Below are 11 crystals that contain boron. The density, volume per atom and effective electron mass shown for them are PBE results from VASP 6.6.1. Measured volumes are usually a little smaller than those from PBE. So densities from PBE are slightly too low.

\begin{tabular}{lrrrr}
\hline
crystal & structure & density (g/cm³) & volume per atom (Å³) & electron mass (mₑ) \\
\hline
AlBSbAs & R3m & 4.51 & 21.6 & 0.340 \\
B3Sb2As & P3m1 & 5.74 & 16.9 & 0.339 \\
AlB3P2N2 & Imm2 & 2.15 & 14.4 & 0.666 \\
PbBPF10 & P-62m & 3.93 & 14.3 & 1.253 \\
KBH4 & F-43m & 1.19 & 12.6 & 0.689 \\
Sc3BN4 & Cmc2\_1 & 3.60 & 11.6 & 0.728 \\
GaInBN3 & Cm & 6.08 & 10.8 & 0.221 \\
Al10GaBN12 & P1 & 3.49 & 10.3 & 0.320 \\
ScAl3Ga2B2N8 & Cm & 4.15 & 10.0 & 0.760 \\
Al2GaBN4 & Fmm2 & 4.10 & 9.6 & 0.412 \\
Al3B5N8 & C2 & 2.86 & 9.0 & 1.068 \\
\hline
\end{tabular}

Sorting by effective electron mass does not sort the volume per atom. The two look unrelated in this set of crystals.